**Table of mean nearest-neighbour distance and density for crystals of four elements**

This table holds calculated mean nearest-neighbour distance and density for 10 crystals of four elements. The method is PBE, and the program is VASP. Mean atomic mass is given for reference. It is determined by the formula, not computed.

| crystal | mean atomic mass (u) | mean nearest-neighbour distance (Å) | density (g/cm³) |
|---|---|---|---|
| In3Cu2Au2Sn (Pmm2) | 123 | 2.7468 | 10.1 |
| MnFe2CoPd8 (Pmm2) | 90 | 2.6921 | 10.3 |
| AlInSbAs (Pmn2_1) | 85 | 2.5952 | 4.8 |
| ScTaPb2O6 (Fm-3m) | 74 | 2.1902 | 8.9 |
| V4GaNi4Si3 (P-43m) | 49 | 2.3601 | 5.9 |
| Sr3TiRu2O9 (Cmmm) | 44 | 2.1297 | 5.9 |
| AlGaCu2O4 (Pnnm) | 36 | 1.8999 | 5.5 |
| Ca2MgCdO4 (P3m1) | 35 | 2.1799 | 3.8 |
| Mg8ZnCdO10 (C2/m) | 27 | 2.1032 | 4.4 |
| MgZnSi2O6 (Pmc2_1) | 24 | 1.8499 | 4.7 |

Crystals with a higher density mostly have a higher mean atomic mass too. Compare Sr3TiRu2O9 and AlInSbAs. The density of Sr3TiRu2O9 is higher, 5.9 g/cm³ against 4.8 g/cm³, but its mean atomic mass is lower: 44 u against 85 u. AlInSbAs is less dense than Sr3TiRu2O9 despite its heavier atoms. The whole effect comes from the volume per atom, 29.394 Å³ for AlInSbAs and 12.375 Å³ for Sr3TiRu2O9, because density is mean atomic mass over that volume. The density ranges from 3.8 g/cm³ for Ca2MgCdO4 up to 10.3 g/cm³ for MnFe2CoPd8. Split the table: 3 crystals contain magnesium. Their mean density is 4.3 g/cm³, against 7.3 g/cm³ for the rest. A calculation of this kind does not settle whether each crystal can be made. Several may exist only on paper.